We compute the band gaps of 10 crystals of space group P-4m2 with PBE, using VASP 6.6.1, and collect the results in the table. The mean atomic mass does not come from the calculations but follows from the formula.

\begin{tabular}{lrr}
\hline
crystal & band gap (eV) & mean atomic mass (u) \\
\hline
Mg3CdS4 & 2.53 & 39.20 \\
ZnCd5S6 & 1.12 & 68.32 \\
Al5BAs6 & 0.91 & 49.60 \\
Ga4As3P & 0.47 & 66.83 \\
AlGa5As6 & 0.40 & 68.76 \\
AlIn5Sb6 & 0.00 & 110.97 \\
Cs3Au2As2 & 0.00 & 134.64 \\
Ga4SbAs3 & 0.00 & 78.18 \\
AlIn3As4 & 0.00 & 83.89 \\
Cd3Te5 & 0.00 & 121.90 \\
\hline
\end{tabular}

Splitting the table, we find a mean band gap of 1.22 eV for the 3 crystals that contain cadmium and of 0.25 eV for all others. Where the mean atomic mass is higher, the band gap is usually smaller. One exception involves ZnCd5S6 and Al5BAs6. The mean atomic mass of ZnCd5S6 is higher (68.32 u against 49.60 u), but its band gap is larger (1.12 eV against 0.91 eV).